### Computed minimum direct gap and effective hole mass for a set of crystals of four elements

This table gives calculated minimum direct gap and effective hole mass for 18 crystals of four elements. The method is GLLB-SC, and the program is GPAW. The structures used here come from an earlier relaxation with r2SCAN. No calculation enters the mean atomic mass, which is fixed by the formula of each crystal.

```
crystal             minimum direct gap (eV)  mean atomic mass (u)  hole mass (mₑ)
ZnCd3Te2Se2 (Amm2)                      1.1                 102.0           0.205
Zn2Hg2SeS3 (P3m1)                       1.0                  88.4           0.260
MgZnTeSe (P3m1)                         1.2                  74.1           0.451
HfTiPb2O6 (P4/mmm)                      3.2                  73.7           0.585
ZnCdSeS (P3m1)                          1.8                  72.2           0.408
Cd4P6ICl (C2)                           2.4                  66.5           0.550
ZrTiPb2O6 (P4mm)                        3.7                  64.9           0.635
Zn8TeSe3S4 (P3m1)                       0.8                  63.5           0.325
RbScHf2O6 (Amm2)                        6.8                  58.3           2.193
BeCdSeS (Pmm2)                          2.8                  58.1           0.430
KScHf2O6 (Amm2)                         6.8                  53.7           2.113
YScInN3 (I4mm)                          2.3                  48.5           0.560
Zn2GeSnO6 (R3)                          3.9                  41.8           2.675
TiNbSbO6 (P-1)                          3.6                  39.8           1.328
B4SbAsP2 (Pmm2)                         1.1                  37.7           0.270
Be2SiSnP4 (I-4)                         2.0                  36.1           0.290
Y2Sc3Al3N8 (Cm)                         2.7                  31.6           0.851
Mg2TiGeO6 (R3)                          5.7                  26.5           2.026
```

Averaged over the 3 crystals that contain hafnium, the minimum direct gap is 5.6 eV. For the remaining crystals it is 2.4 eV. The effective hole mass and the minimum direct gap tend to rise together: a larger effective hole mass usually comes with a larger minimum direct gap. YScInN3 and BeCdSeS go against the tendency. With 0.560 mₑ against 0.430 mₑ, the effective hole mass of YScInN3 is larger, while its minimum direct gap, 2.3 eV, is smaller than that of BeCdSeS, 2.8 eV.